**Longitudinal speed of sound and bulk modulus across crystals that contain selenium**

Below are longitudinal speed of sound and bulk modulus of 10 crystals that contain selenium. All values come from PBEsol calculations in VASP. Calculations of this kind do not show whether all of these crystals can be made, and some exist only on paper.

| crystal | structure | longitudinal speed of sound (km/s) | bulk modulus (GPa) |
|---|---|---|---|
| KAu3Se2 | P-3m1 | 1.9 | 17.6 |
| MgPbTeSe | Pmm2 | 3.2 | 35.3 |
| ZnIn2Se3S | Cm | 3.6 | 39.6 |
| MgHgTeSe | P3m1 | 3.2 | 42.8 |
| Pb3Te2Se | P-3m1 | 3.2 | 47.7 |
| CaPb3Se4 | Pm-3m | 3.6 | 53.8 |
| Zn3Te2Se | P3m1 | 3.9 | 54.0 |
| ZnCd2Se3 | P3m1 | 3.8 | 55.4 |
| Mg4Se3S | Pm-3m | 5.8 | 68.3 |
| ZrHfSe4 | P2_1/m | 4.0 | 70.7 |

The bulk modulus and the longitudinal speed of sound largely follow each other: a higher bulk modulus usually comes with a higher longitudinal speed of sound. An exception: the bulk modulus of Pb3Te2Se is higher than that of ZnIn2Se3S (47.7 GPa against 39.6 GPa), whereas its longitudinal speed of sound is lower (3.2 km/s against 3.6 km/s).